Table of maximum atomic spin moment, Fermi velocity and density of states near the Fermi level for crystals that contain vanadium

This table holds calculated maximum atomic spin moment, Fermi velocity and density of states near the Fermi level for 8 crystals that contain vanadium. The method is WC, the program FLEUR MaX-R8.1. Before these calculations, all structures had been relaxed with PBE. The mean atomic mass is not a calculated result but follows from the formula.

```
crystal,structure,max. spin moment of an atom (μB),mean Fermi velocity (×10⁵ m/s),mean atomic mass (u),DOS within 0.2 eV of the Fermi level (states/eV per atom)
ZrV,Cmmm,0.7,3.3,71,1.774
HfV,CsCl type,1.6,3.0,115,1.471
ScHf2V,Pmm2,1.2,2.2,113,1.119
VNi2Sb,Heusler,1.5,2.0,73,1.081
VFe2Sn,Heusler,0.7,1.4,70,1.066
VCo2Si,Heusler,1.0,1.9,49,0.976
V2MnFe,P4/mmm,0.8,2.5,53,0.917
VC,WC type,0.4,2.5,31,0.866
```

Crystals with a larger maximum atomic spin moment mostly have a higher mean atomic mass as well. Compare VCo2Si with ZrV: maximum atomic spin moment 1.0 μB against 0.7 μB, mean atomic mass 49 u against 71 u. The maximum atomic spin moment of VCo2Si is larger, and still its mean atomic mass is lower. The largest maximum atomic spin moment in the table belongs to HfV, 1.6 μB, the smallest to VC, 0.4 μB.